Calculated volume per atom and density for crystals of three elements

The following table covers 10 crystals of three elements and gives their volume per atom and density as calculated with PET-OMat-S in UPET. We take the mean atomic mass from the formula. It is not a calculation result.

```
crystal    structure  volume per atom (Å³)  mean atomic mass (u)  density (g/cm³)
Al3Cu2Ag        Fmm2                  15.2                    53             5.74
VRh2Sn       Heusler                  15.6                    94             9.97
HfTiAg3         P4mm                  18.2                   110            10.05
Rb2TeF6        Fm-3m                  21.2                    46             3.58
Au2Ge2Se5      P-3m1                  21.6                   104             7.99
Zr4Sb5P3          Pm                  22.0                    89             6.71
AgGaS2         P-4m2                  22.0                    60             4.55
SiGeSn            Cm                  26.4                    73             4.61
CdPb2Se3        Immm                  27.9                   127             7.57
SiGe2Sn3        P3m1                  29.5                    88             4.97
```

A higher density usually goes with a higher mean atomic mass in this set. Al3Cu2Ag and SiGeSn go the other way. Al3Cu2Ag has the higher density, 5.74 g/cm³ against 4.61 g/cm³, and still its mean atomic mass is lower, 53 u against 73 u.

The atoms of SiGeSn are heavier than those of Al3Cu2Ag, yet SiGeSn has the lower density. Its volume per atom of 26.4 Å³ against 15.2 Å³ for Al3Cu2Ag explains this, because density is mean atomic mass over volume per atom. The density ranges from 3.58 g/cm³ for Rb2TeF6 up to 10.05 g/cm³ for HfTiAg3.